The table below lists the density, mean nearest-neighbour distance and effective electron mass of 10 crystals of space group R3m, calculated at the r2SCAN+rVV10 level with the unnamed plane-wave code.

| crystal | density (g/cm³) | mean nearest-neighbour distance (Å) | electron mass (mₑ) |
|---|---|---|---|
| BN | 2.3 | 1.444 | 0.5 |
| Si6PbC7 | 4.8 | 1.897 | 0.4 |
| InGaZnO4 | 6.4 | 1.976 | 0.2 |
| ZrTiSnPbO6 | 7.0 | 2.029 | 1.8 |
| Y2ScGaN4 | 5.8 | 2.294 | 0.3 |
| Al5As3P2 | 3.2 | 2.404 | 0.3 |
| Al3GaInAs5 | 4.5 | 2.463 | 0.1 |
| Mo2TeSeS2 | 6.3 | 2.485 | 0.7 |
| In4SeS3 | 4.9 | 2.553 | 0.2 |
| BaCaNCl | 4.2 | 2.655 | 0.6 |

No systematic connection between the effective electron mass and the density is apparent in these data. The highest density in the table is found for ZrTiSnPbO6, at 7.0 g/cm³, and the lowest for BN, at 2.3 g/cm³. Whether each of these crystals can actually be made cannot be decided from such calculations, and some are known only on paper.